The table below lists the band gap, mean nearest-neighbour distance and ionisation energy of 12 films that contain indium, all calculated with PBEsol in VASP 6.6.1.

\begin{tabular}{lrrrrr}
\hline
crystal & crystal structure & film & band gap (eV) & mean nearest-neighbour distance (Å) & ionisation energy (eV) \\
\hline
InSb(110) & zinc blende & 11.5 Å & 0.6 & 2.8127 & 4.54 \\
InTlSe2(101) & I4/mcm & 10.4 Å & 1.2 & 2.6973 & 4.81 \\
In3SbP2(010) & Imm2 & 12.9 Å & 0.5 & 2.5831 & 4.60 \\
In2AsP(11-20) & P3m1 & 6.3 Å & 1.1 & 2.5515 & 5.36 \\
AlIn4P5(11-20) & R3m & 8.2 Å & 1.3 & 2.4676 & 5.35 \\
Al2InAs2P(010) & Cm & 8.1 Å & 1.2 & 2.4117 & 5.35 \\
AlIn2P3(010) & Cc & 10.5 Å & 1.5 & 2.4062 & 5.34 \\
Ga3InAs2P2(010) & Cm & 6.0 Å & 0.3 & 2.3878 & 5.15 \\
GaInN2(010) & Pmc2\_1 & 17.5 Å & 0.5 & 1.9858 & 5.17 \\
Hf2In2O7(010) & C2/m & 13.5 Å & 2.6 & 1.9824 & 7.02 \\
AlIn2N3(010) & Imm2 & 10.2 Å & 0.7 & 1.9662 & 5.16 \\
ScAlIn2N4(11-20) & – & 7 Å, Al at the surface & 1.4 & 1.9456 & 5.62 \\
\hline
\end{tabular}

In most cases, a crystal with a higher ionisation energy than another also has a larger band gap. Not every pair follows this pattern. Although In2AsP(11-20) has a higher ionisation energy than AlIn2P3(010), 5.36 eV versus 5.34 eV, its band gap of 1.1 eV is smaller than that of AlIn2P3(010), which is 1.5 eV. At one end of the range stands Hf2In2O7(010), with an ionisation energy of 7.02 eV, and at the other InSb(110), with 4.54 eV.